The following table contains calculated maximum zone-centre phonon frequency without LO shift and transverse speed of sound for 11 crystals of space group Cmmm that contain oxygen. All calculations used SevenNet-0 and were run in SevenNet.

```
crystal     max. phonon at Γ, no LO shift (cm⁻¹)  transverse speed of sound (km/s)
MgTa2O6                                   842.33                               3.3
Zn2SiO4                                   819.88                               3.0
YTaO4                                     770.73                               3.1
La3NbO7                                   637.43                               3.2
IrRuO4                                    633.67                               2.5
Nb2IrRuO8                                 630.42                               2.9
Ba3ZrNb2O9                                590.06                               3.4
Zn2PbO4                                   516.42                               2.4
La4TeSO4                                  482.66                               1.8
Ba2Br2O                                   338.96                               1.6
Sr2I2O                                    331.76                               1.5
```

There is a broad tendency for the maximum zone-centre phonon frequency without LO shift to increase with the transverse speed of sound: entries with a higher transverse speed of sound mostly show a higher maximum zone-centre phonon frequency without LO shift. A comparison of Ba3ZrNb2O9 and Zn2SiO4 runs against this tendency. Ba3ZrNb2O9 has the higher transverse speed of sound of the two (3.4 km/s against 3.0 km/s), while its maximum zone-centre phonon frequency without LO shift (590.06 cm⁻¹) is lower than that of Zn2SiO4 (819.88 cm⁻¹). The mean transverse speed of sound is 3.2 km/s for the 3 crystals that contain niobium and 2.4 km/s for those that do not. Ba3ZrNb2O9 shows the highest transverse speed of sound of all entries, 3.4 km/s. At the other end of the range lies Sr2I2O, with 1.5 km/s.